### Calculated elastic constant C11 and elastic constant C44 for crystals of three elements

The table lists elastic constant C11 and elastic constant C44 for 10 crystals of three elements, calculated with PET-OMAD-S in UPET 0.3.1.

| crystal | structure | C11 (GPa) | C44 (GPa) |
|---|---|---|---|
| Nb6AlPt | Pm-3 | 289.13 | 48.4 |
| TiNb2N3 | P-6m2 | 507.50 | 147.2 |
| Ga3Sb2As | P3m1 | 93.50 | 24.6 |
| AlInTe3 | P6_3/mmc | 56.92 | 15.7 |
| Zn3TeS2 | I-4m2 | 116.87 | 36.6 |
| KNbS2 | P6_3/mmc | 121.62 | 44.0 |
| Zr2Hf2N3 | R3m | 354.34 | 73.3 |
| ZrSn3Se8 | R-3m | 67.63 | 19.4 |
| AlIn3N4 | P3m1 | 216.85 | 47.6 |
| Si4Ge7Sn5 | P3m1 | 92.82 | 24.5 |

The order by elastic constant C44 and the order by elastic constant C11 agree for every crystal in the table.